The following table holds results for 9 crystals of space group Pmm2 that contain vanadium, namely their Fermi velocity and lattice parameter a. These were computed with PBE in the unnamed plane-wave code. Not every crystal considered here is necessarily one that can be made, and calculations like these do not settle the question. Some exist only on paper.

| crystal | mean Fermi velocity (×10⁵ m/s) | a (Å) |
|---|---|---|
| NbVCN | 2.7 | 2.7721 |
| VSnPbC | 2.9 | 3.1846 |
| ScZr2V | 2.2 | 3.2671 |
| ZrVSnC | 2.6 | 3.0934 |
| ZrVN2 | 2.3 | 2.8003 |
| ScHf2V | 2.3 | 3.2152 |
| ScTi2V | 2.0 | 2.9109 |
| VMoN2 | 3.8 | 2.7424 |
| ScTa2V | 3.0 | 3.3560 |

At 3.8 ×10⁵ m/s, the Fermi velocity of VMoN2 is the highest in this set, while ScTi2V has the lowest Fermi velocity, 2.0 ×10⁵ m/s. There is no clear connection here between the lattice parameter a and the Fermi velocity. In the series ScTi2V 2.0 ×10⁵ m/s, ScZr2V 2.2 ×10⁵ m/s, ScHf2V 2.3 ×10⁵ m/s, only one element changes, moving down a group of the periodic table, and the Fermi velocity rises at each step.